For this part of the report, 11 crystals that contain tantalum were calculated with r2SCAN in the unnamed code, and their density and mean nearest-neighbour distance are given in the table. The column with the mean atomic mass was added from the formulas and was not an output of the calculations.

| crystal | density (g/cm³) | mean nearest-neighbour distance (Å) | mean atomic mass (u) |
|---|---|---|---|
| TaIn (CsCl type) | 12.77 | 2.924 | 147.88 |
| TaV (P4/nmm) | 12.22 | 2.676 | 115.95 |
| Ta2NbCo2Cu (I4/mmm) | 12.42 | 2.656 | 106.04 |
| TaNbS5 (P2/m) | 4.08 | 2.333 | 62.02 |
| Ta3AlC2 (P6_3/mmc) | 12.45 | 2.301 | 98.98 |
| Ba3TaPb2O9 (P4/mmm) | 8.13 | 2.248 | 76.76 |
| HfTaN2 (P6_3/mmc) | 14.56 | 2.222 | 96.86 |
| TaNbC2 (P-6) | 10.12 | 2.158 | 74.47 |
| Ta2V2CN3 (Fmm2) | 10.88 | 2.130 | 64.73 |
| TaO2 (Pa-3) | 11.02 | 2.062 | 70.98 |
| TaAlO4 (P1) | 6.04 | 1.818 | 45.32 |

The highest density in the table was found for HfTaN2, at 14.56 g/cm³, while the lowest density was that of TaNbS5, at 4.08 g/cm³. I found that a higher density usually went together with a higher mean atomic mass. The trend was broken by HfTaN2 and TaV: although the density of HfTaN2 (14.56 g/cm³) was higher than that of TaV (12.22 g/cm³), its mean atomic mass (96.86 u) was lower than that of TaV (115.95 u). TaV was the less dense of the two despite its heavier atoms. This was because its volume per atom, 15.7 Å³, was larger than that of HfTaN2, 11.0 Å³. A second departure from the tendency appeared for Ta2V2CN3 against Ba3TaPb2O9. The higher density belonged to Ta2V2CN3 (10.88 g/cm³, compared with 8.13 g/cm³ for Ba3TaPb2O9), but the mean atomic mass we calculated for Ta2V2CN3 (64.73 u) is lower than that for Ba3TaPb2O9 (76.76 u). The lower density of Ba3TaPb2O9 came from the space its atoms occupied. Its volume per atom was 15.7 Å³, compared with 9.9 Å³ for Ta2V2CN3, and this outweighed the higher atomic mass. Splitting the table into the 3 crystals that contain oxygen and the rest gave a mean density of 8.40 g/cm³ for the first group and 11.19 g/cm³ for the second.